# Films with (11-20) faces that contain germanium and their surface energy, work function and mean nearest-neighbour distance

For 20 films with (11-20) faces that contain germanium, the surface energy, work function and mean nearest-neighbour distance were calculated with PBE, using GPAW. The results are given in the following table.

| crystal | crystal structure | film | surface energy (J/m²) | work function (eV) | mean nearest-neighbour distance (Å) |
|---|---|---|---|---|---|
| ZnGeAsP(11-20) | R3m | 6.0 Å | 0.5 | 5.189 | 2.38 |
| SnGeSiC(11-20) | P3m1 | 5.6 Å | 0.9 | 4.887 | 2.06 |
| Si2GeC(11-20) | R3m | 5.1 Å | 0.6 | 4.784 | 2.01 |
| GeSiC2(11-20) | R3m | 6.4 Å | 1.8 | 4.718 | 1.70 |
| SiGeC(11-20) | P3m1 | 5.0 Å | 0.8 | 4.639 | 1.85 |
| AuGe2SbTe5(11-20) | P3m1 | 8.5 Å | 0.2 | 4.606 | 2.76 |
| Si2Ge3C3(11-20) | P3m1 | 8.2 Å | 0.7 | 4.586 | 1.93 |
| SiGe2C(11-20) | P3m1 | 9.0 Å | 0.6 | 4.571 | 2.09 |
| SiGePbC(11-20) | R3m | 5.8 Å | 0.9 | 4.523 | 2.09 |
| SiGe4C3(11-20) | P3m1 | 5.0 Å | 0.8 | 4.497 | 1.91 |
| Si2Ge3Pb(11-20) | P3m1 | 4.1 Å | 0.7 | 4.486 | 2.47 |
| GeSnC2(11-20) | R3m | 5.1 Å | 0.7 | 4.402 | 1.75 |
| Mg2GeSe3(11-20) | P-3m1 | 5.9 Å | 0.7 | 4.382 | 2.69 |
| RhGe(11-20) | wurtzite | 5.6 Å | 0.5 | 4.317 | 2.45 |
| ScAuGe(11-20) | P6_3mc | 4.4 Å | 1.1 | 4.291 | 2.71 |
| ZrTiGe2(11-20) | P-6m2 | 7.9 Å | 1.8 | 4.128 | 2.58 |
| YAuGe(11-20) | P6_3mc | 4.5 Å | 1.1 | 4.065 | 2.78 |
| Ti3Pt3SiGe2(11-20) | P3m1 | 4.2 Å | 1.8 | 4.053 | 2.46 |
| CaGe2(11-20) | CdI2 type | 6.1 Å | 0.7 | 3.953 | 2.78 |
| SrGe2(11-20) | CdI2 type | 12.5 Å | 0.6 | 3.528 | 2.79 |

The largest work function in the table was found for ZnGeAsP(11-20) (5.189 eV), the smallest for SrGe2(11-20) (3.528 eV). Crystals with a larger work function generally had a smaller mean nearest-neighbour distance. An exception to this tendency was ZnGeAsP(11-20): its work function was larger than that of GeSnC2(11-20) (5.189 eV against 4.402 eV), yet its mean nearest-neighbour distance was larger (2.38 Å against 1.75 Å). A further exception was AuGe2SbTe5(11-20), which had a larger work function than RhGe(11-20) (4.606 eV against 4.317 eV), yet its mean nearest-neighbour distance of 2.76 Å was larger than that of RhGe(11-20), at 2.45 Å. The work function was almost equal for GeSnC2(11-20) (4.402 eV) and Mg2GeSe3(11-20) (4.382 eV), whereas the mean nearest-neighbour distance was 1.75 Å for the former and 2.69 Å for the latter.